Below are r2SCAN+D3(BJ) values of energy above the bulk and effective electron mass for 7 sheets that contain platinum, all calculated with GPAW.

| crystal | form | energy above the bulk (J/m²) | electron mass (mₑ) |
|---|---|---|---|
| PtO2 | 2 layers | 0.52 | 1.07 |
| ZrPtSe2S2 | 2 layers | 0.41 | 0.41 |
| HfPtSe2S2 | 2 layers | 0.40 | 0.44 |
| PtSnSe2S2 | 2 layers | 0.35 | 0.55 |
| Zr2PtSnS8 | single layer | 0.33 | 0.41 |
| PtSn2S6 | 2 layers | 0.33 | 0.70 |
| PtSnS4 | single layer | 0.32 | 0.50 |

Values of energy above the bulk range from 0.32 J/m² for PtSnS4 to 0.52 J/m² for PtO2. The table shows no clear relation between energy above the bulk and effective electron mass. The 4 crystals that contain tin have a mean energy above the bulk of 0.33 J/m², the others one of 0.44 J/m².